# Table of computed maximum atomic spin moment and density of states near the Fermi level for films that contain iron

The table lists the maximum atomic spin moment and density of states near the Fermi level of 11 films that contain iron. We calculate all values with r2SCAN in the unnamed plane-wave code.

| crystal | crystal structure | film | max. spin moment of an atom (μB) | DOS within 0.2 eV of the Fermi level (states/eV per atom) |
|---|---|---|---|---|
| Al3Fe4(001) | – | 10 Å, Al at the surface | 2.55 | 0.3 |
| Fe2Co3Ge(10-10) | P-3m1 | 6.9 Å | 3.25 | 0.4 |
| AlGaFe3(10-11) | R-3m | 16.7 Å | 2.72 | 0.5 |
| FeMoSi2(001) | – | 9 Å, Mo at the surface | 2.27 | 0.5 |
| CrFe2MoSi4(001) | – | 9 Å, Cr at the surface | 3.07 | 0.5 |
| FeRu2Pb(110) | Heusler | 4.4 Å | 3.21 | 0.5 |
| TaFe2MoSi4(001) | – | 9 Å, Ta at the surface | 2.22 | 0.6 |
| AlIn2Fe4(001) | – | 10 Å, In at the surface | 2.71 | 0.6 |
| FeNi3(311) | Cu3Au type | 6.3 Å | 3.30 | 0.7 |
| Mn4Fe4N(111) | – | 8 Å, Fe at the surface | 3.48 | 0.9 |
| Ta9Fe2(111) | – | 10 Å, Fe at the surface | 2.64 | 1.3 |

The table spans density of states near the Fermi level values between 0.3 states/eV per atom, for Al3Fe4(001), and 1.3 states/eV per atom, for Ta9Fe2(111). No systematic connection between maximum atomic spin moment and density of states near the Fermi level appears in these data.